Computed surface energy and mean nearest-neighbour distance of films with (100) faces that contain germanium

Below are the surface energy and mean nearest-neighbour distance of 14 films with (100) faces that contain germanium. All values come from PBEsol calculations run in GPAW.

| crystal | crystal structure | film | surface energy (J/m²) | mean nearest-neighbour distance (Å) |
|---|---|---|---|---|
| Sc2GeTe2Se2(100) | Imm2 | 8.4 Å | 0.327 | 2.66 |
| Ge2SnPb(100) | Pmn2_1 | 6.6 Å | 0.645 | 2.71 |
| ZrGeO4(100) | I-4m2 | 7.6 Å | 0.913 | 1.88 |
| MgGeO3(100) | C2/m | 21.3 Å | 0.929 | 1.87 |
| Si2GeC(100) | Pmn2_1 | 4.9 Å | 1.137 | 2.00 |
| AuRuGe2(100) | Pmn2_1 | 7.3 Å | 1.388 | 2.42 |
| SiGeN2O(100) | P2_1 | 19.2 Å | 1.720 | 1.70 |
| NbWSi2Ge2(100) | C2/m | 8.1 Å | 1.926 | 2.58 |
| TaMoSi2Ge2(100) | C2/m | 12.2 Å | 1.948 | 2.61 |
| Ru2SiGe(100) | P2_1 | 14.3 Å | 2.044 | 2.43 |
| RhGe(100) | Pnma | 5.7 Å | 2.238 | 2.43 |
| MoSiGe(100) | Pnma | 9.3 Å | 2.294 | 2.52 |
| TiNiGe(100) | Pnma | 12.4 Å | 2.551 | 2.37 |
| WSiGe(100) | I4mm | 8.1 Å | 2.555 | 2.58 |

Of the crystals in the table, WSiGe(100) has the highest surface energy, at 2.555 J/m², and Sc2GeTe2Se2(100) has the lowest surface energy, at 0.327 J/m². No consistent trend links the surface energy to the mean nearest-neighbour distance across these crystals. Crystals that contain silicon, 7 in total, average 1.946 J/m² in surface energy, compared with 1.284 J/m² for the remaining ones.